# Maximum atomic spin moment and degree of spin polarisation near the Fermi level of crystals of space group Pmmm that contain platinum

This table gives 7 crystals of space group Pmmm that contain platinum and their maximum atomic spin moment and degree of spin polarisation near the Fermi level. All values come from LAK calculations run in VASP 6.6.1. The calculations used structures relaxed beforehand with PBE.

\begin{tabular}{lrr}
\hline
crystal & max. spin moment of an atom (μB) & degree of spin polarisation (\%) \\
\hline
CoNi2Pt & 2.05 & 65.07 \\
TiAlCoPt & 1.67 & 62.35 \\
FeNi2Pt & 3.25 & 61.12 \\
MnFePd5Pt & 4.12 & 47.12 \\
MnFeCo5Pt & 3.64 & 46.24 \\
MnFeNiPt & 3.85 & 37.27 \\
MnFeNi5Pt & 3.79 & 19.66 \\
\hline
\end{tabular}

The lowest degree of spin polarisation near the Fermi level is found for MnFeNi5Pt, with 19.66 %. The highest is found for CoNi2Pt, with 65.07 %. The table shows a tendency. The larger the maximum atomic spin moment, the lower the degree of spin polarisation near the Fermi level, in most cases. Compare MnFePd5Pt and MnFeNi5Pt. The maximum atomic spin moment is 4.12 μB for MnFePd5Pt and 3.79 μB for MnFeNi5Pt. The degree of spin polarisation near the Fermi level is 47.12 % for MnFePd5Pt and 19.66 % for MnFeNi5Pt. So MnFePd5Pt has the larger maximum atomic spin moment but the higher degree of spin polarisation near the Fermi level. The table holds 4 crystals that contain manganese. The mean degree of spin polarisation near the Fermi level is 37.57 % for these and 62.85 % for the rest. These calculations do not tell whether each crystal can be made. Some are known only on paper.